Table of crystals that contain lutetium with density of states near the Fermi level, volume per atom and bulk modulus

For 6 crystals that contain lutetium I calculated the density of states near the Fermi level, volume per atom and bulk modulus with r2SCAN, using the unnamed code, and collected the results in the table below.

\begin{tabular}{lrrrr}
\hline
crystal & structure & DOS within 0.2 eV of the Fermi level (states/eV per atom) & volume per atom (Å³) & bulk modulus (GPa) \\
\hline
Lu3PbS4 & Pm-3m & 0.409 & 21.11 & 89.6 \\
LiLu & CsCl type & 0.894 & 23.81 & 34.4 \\
LuYCu2 & Heusler & 0.501 & 19.91 & 79.9 \\
LuAu2 & cubic Laves & 0.677 & 20.20 & 125.4 \\
LuGa3 & Cu3Au type & 0.359 & 18.06 & 77.1 \\
LuHg & CsCl type & 0.577 & 23.70 & 81.0 \\
\hline
\end{tabular}

Looking down the columns, crystals with a higher density of states near the Fermi level usually also show a larger volume per atom. Compare LuYCu2 with Lu3PbS4. Although LuYCu2 has the higher density of states near the Fermi level, 0.501 states/eV per atom against 0.409 states/eV per atom, its volume per atom of 19.91 Å³ is smaller than that of Lu3PbS4, 21.11 Å³. Of all the entries, LuGa3 has the smallest volume per atom (18.06 Å³), while LiLu has the largest (23.81 Å³).